Degree of spin polarisation near the Fermi level and density of states near the Fermi level of crystals of space group R-3m

For 8 crystals of space group R-3m, the table reports the degree of spin polarisation near the Fermi level and density of states near the Fermi level, computed at the r2SCAN level in GPAW.

```
crystal	degree of spin polarisation (%)	DOS within 0.2 eV of the Fermi level (states/eV per atom)
TiAl3Co3Mo	25	0.67
TiAl3Co3W	33	0.64
InFe6Si	41	0.56
AlFe6Si	54	0.84
MnPtO2	72	0.45
HfCrC2	73	0.42
NaNiO2	100	0.53
FeRuBi2O6	100	0.28
```

Crystals with a higher density of states near the Fermi level tend to have a lower degree of spin polarisation near the Fermi level, although the relation is not strict. One case that departs from this is AlFe6Si, whose density of states near the Fermi level of 0.84 states/eV per atom exceeds the 0.64 states/eV per atom of TiAl3Co3W, while its degree of spin polarisation near the Fermi level of 54 % is higher than the 33 % of TiAl3Co3W. For the 3 crystals that contain oxygen, the degree of spin polarisation near the Fermi level averages 91 %. The other crystals average 45 %.